Here I report calculated change in volume per atom and density of states near the Fermi level for 8 phosphorus-doped crystals. All values come from rev-vdW-DF2 calculations carried out in CP2K.

| crystal | crystal structure | defect | change in volume (%) | DOS within 0.4 eV of the Fermi level (states/eV per atom) |
|---|---|---|---|---|
| Si2GeC | R3m | P-doped, cell of 28 atoms | 5.4 | 0.19 |
| SrAl2InAs | P3m1 | P-doped, cell of 30 atoms | −0.8 | 0.39 |
| TaWSe2S2 | P3m1 | P-doped, cell of 24 atoms | 0.1 | 0.47 |
| NbMoSeS3 | P3m1 | P-doped, cell of 24 atoms | 0.2 | 0.39 |
| TaMoSe2S2 | R3m | P-doped, cell of 24 atoms | −1.1 | 0.47 |
| TaMo3S8 | Pmm2 | P-doped, cell of 24 atoms | −0.1 | 0.30 |
| TiPtTe2Se2 | Pm | P-doped, cell of 24 atoms | −3.1 | 0.29 |
| Si3C | P-4m2 | P-doped, +1.2% biaxial strain in the (001) plane, cell of 32 atoms | −0.7 | 0.09 |

Sorting the crystals by density of states near the Fermi level reveals no clear pattern in the change in volume per atom. The mean density of states near the Fermi level is 0.41 states/eV per atom for the 4 crystals that contain sulfur and 0.24 states/eV per atom for those that do not.